Calculated volume per atom and density of crystals that contain copper

Calculations with vdW-DF-C09 in SIESTA 5.4.2 were carried out for 8 crystals that contain copper, and the resulting volume per atom and density are tabulated below.

| crystal | structure | volume per atom (Å³) | density (g/cm³) |
|---|---|---|---|
| ZnCu2GeS4 | I-42m | 18.7 | 4.369 |
| BaCu2O2 | I4_1/amd | 16.1 | 6.104 |
| Sr2CuO3 | Immm | 14.3 | 5.543 |
| CoCuSeO | R3m | 13.9 | 6.488 |
| Al3Cu2Rh | P4/mmm | 13.2 | 6.507 |
| CaCu2O2 | I4_1/amd | 12.8 | 5.183 |
| Ni2Cu5 | C2/m | 11.0 | 9.389 |
| V2CuHO6 | R3 | 9.1 | 4.771 |

For the crystals listed here, the volume per atom cannot be predicted from the density in any clear way. The relation used is that density is the mean atomic mass divided by the volume per atom, with the mass in u, the volume in Å³, and a factor of 1.6605 to obtain g/cm³. The highest density in the table is found for Ni2Cu5, at 9.389 g/cm³, and the lowest density for ZnCu2GeS4, at 4.369 g/cm³.

Calculations of this kind do not show whether all of these crystals can be made, and some of them exist only on paper.